## Maximum gap near the Fermi level and maximum atomic spin moment across point defects in crystals that contain carbon

Below are the maximum gap near the Fermi level and maximum atomic spin moment of 11 point defects in crystals that contain carbon. None of these numbers are measured. They come from LAK calculations done in VASP 6.6.1. For the structures themselves, a relaxation with r2SCAN was done first, and these calculations start from it.

| crystal | crystal structure | defect | max. gap near the Fermi level (eV) | max. spin moment of an atom (μB) |
|---|---|---|---|---|
| SiC | zinc blende | 3.7% V | 1.5 | 0.999 |
| CN | Pnnm | As-doped, cell of 32 atoms | 1.4 | 0.223 |
| NiCO3 | R-3c | O interstitial, cell of 41 atoms | 2.3 | 1.734 |
| Hf2Si3C5 | R3m | V-doped, cell of 30 atoms | 0.5 | 0.569 |
| MgCO3 | R-3c | Mg vacancy, cell of 39 atoms | 5.7 | 0.163 |
| CO2 | P4_12_12 | 12.5% Sb | 2.7 | 0.265 |
| K2CO3 | C2/c | 25% B | 3.9 | 0.302 |
| Hf2CN4 | P-3m1 | Bi-doped, cell of 28 atoms | 2.3 | 0.133 |
| CaCN2 | R-3m | Ga-doped, cell of 32 atoms | 3.3 | 0.243 |
| TiSiC2 | P3m1 | Sb-doped, cell of 32 atoms | 1.2 | 0.107 |
| HfSiC2 | P3m1 | As-doped, cell of 32 atoms | 0.5 | 0.155 |

Looking at the maximum atomic spin moment, the range runs from 0.107 μB for Sb-doped TiSiC2 up to 1.734 μB for the O interstitial in NiCO3. Comparing the maximum gap near the Fermi level with the maximum atomic spin moment across the table, no obvious trend shows up.